Using VASP and PBE+U, the band gap on the k-point mesh, volume per atom, maximum atomic spin moment and formation energy were calculated for 11 crystals of four elements, as listed in the table below. Zero stands for any gap under 0.1 eV.

```
crystal      structure  gap on the k-point mesh (eV)  volume per atom (Å³)  max. spin moment of an atom (μB)  formation energy (eV/atom)
ZnCrGeO4          Pnma                          0.00                 12.15                               3.7                       -1.93
ZnTl2FeF7         Imma                          2.87                 16.23                               4.4                       -2.44
Zn3FeGe2O8      P2_1/c                          1.29                 11.72                               3.8                       -1.87
Rb2CoTe2O6        C2/m                          3.09                 18.26                               2.7                       -1.64
V3MnP4O16           Pm                          0.50                 12.37                               4.6                       -2.62
KFeGeO4           P31c                          3.34                 17.22                               4.2                       -2.01
NaZnCoF6        P4_2nm                          1.91                 12.55                               3.3                       -2.54
Ca2LuNi3O7        Pmmm                          0.00                 12.20                               1.6                       -2.21
Li5Mn3P4O16         Pm                          0.00                 10.77                               4.6                       -2.63
Ba5Ti4CrO15       Cmmm                          0.00                 12.98                               2.6                       -3.32
RbK2Fe2F7       I4/mmm                          3.53                 16.19                               3.8                       -2.84
```

The band gap on the k-point mesh mostly rises along with the volume per atom. Ba5Ti4CrO15 does not fit this tendency. Its volume per atom is larger than that of Zn3FeGe2O8 (12.98 Å³ against 11.72 Å³), yet its band gap on the k-point mesh is smaller (0.00 eV against 1.29 eV). Rb2CoTe2O6 and RbK2Fe2F7 are a further exception. Rb2CoTe2O6 has the larger volume per atom (18.26 Å³ against 16.19 Å³), yet its band gap on the k-point mesh is smaller (3.09 eV against 3.53 eV).